# Crystals that contain scandium compared by bulk modulus, density and longitudinal speed of sound

Below are calculated values of bulk modulus, density and longitudinal speed of sound for 8 crystals that contain scandium. The calculations used PET-OMat-S in UPET 0.3.1.

```
crystal	structure	bulk modulus (GPa)	density (g/cm³)	longitudinal speed of sound (km/s)
Sc4AsP3	Pm-3m	92.60	3.741	6.723
Sc3GaInN5	Cm	183.22	5.612	7.646
ScCrH2	Pmmm	79.83	4.071	5.301
Y2Sc5InN8	Pm	176.04	5.219	8.048
Y2Sc3AlN6	Cm	165.69	4.772	8.064
Sc4Te3	R-3m	58.39	5.109	4.279
ScVSi2	Pmc2_1	126.28	4.102	7.583
Sc7InN8	R-3m	192.40	4.798	8.796
```

- Where the longitudinal speed of sound is higher, the bulk modulus is mostly higher too.
- Y2Sc3AlN6 and Sc3GaInN5 do not fit the tendency. The longitudinal speed of sound is 8.064 km/s for Y2Sc3AlN6 and 7.646 km/s for Sc3GaInN5. The bulk modulus is 165.69 GPa for Y2Sc3AlN6 and 183.22 GPa for Sc3GaInN5, so the bulk modulus of Y2Sc3AlN6 is lower.
- The bulk modulus is highest for Sc7InN8, with 192.40 GPa. It is lowest for Sc4Te3, with 58.39 GPa.
- Split the table into the 4 crystals that contain nitrogen and the rest. The mean bulk modulus is 179.34 GPa for the first group and 89.28 GPa for the second.